**Maximum atomic spin moment and density of states near the Fermi level of films that contain cobalt**

Below are 9 films that contain cobalt with their maximum atomic spin moment and density of states near the Fermi level. The values come from r2SCAN calculations run in the unnamed plane-wave code. The crystal structures were relaxed beforehand with PBEsol.

```
crystal          crystal structure                     film  max. spin moment of an atom (μB)  DOS within 0.2 eV of the Fermi level (states/eV per atom)
Co5Si3Ge2(100)                C2/m                   17.9 Å                             0.917                                                       0.45
Al6CoNiRu4(010)               Cmmm                    6.2 Å                             1.085                                                       0.53
CoW(11-20)                 WC type                    5.4 Å                             1.542                                                       0.97
AlCo3Ru2(001)                    –  12 Å, Al at the surface                             1.807                                                       1.00
AlInCo4Cu2(001)                  –   8 Å, In at the surface                             1.880                                                       0.62
CoCu3(001)                    Cmcm                    7.0 Å                             1.966                                                       0.51
CoCu2Ag(11-20)                P3m1                    5.2 Å                             2.009                                                       0.44
CoRh(10-11)                   R-3m                    6.7 Å                             2.141                                                       1.26
CoRu2Sn(110)               Heusler                    4.3 Å                             2.223                                                       0.92
```

Sorted by maximum atomic spin moment, the crystals show no orderly pattern in their densities of states near the Fermi level. At one end of the maximum atomic spin moment column stands CoRu2Sn(110) with 2.223 μB. At the other end stands Co5Si3Ge2(100) with 0.917 μB.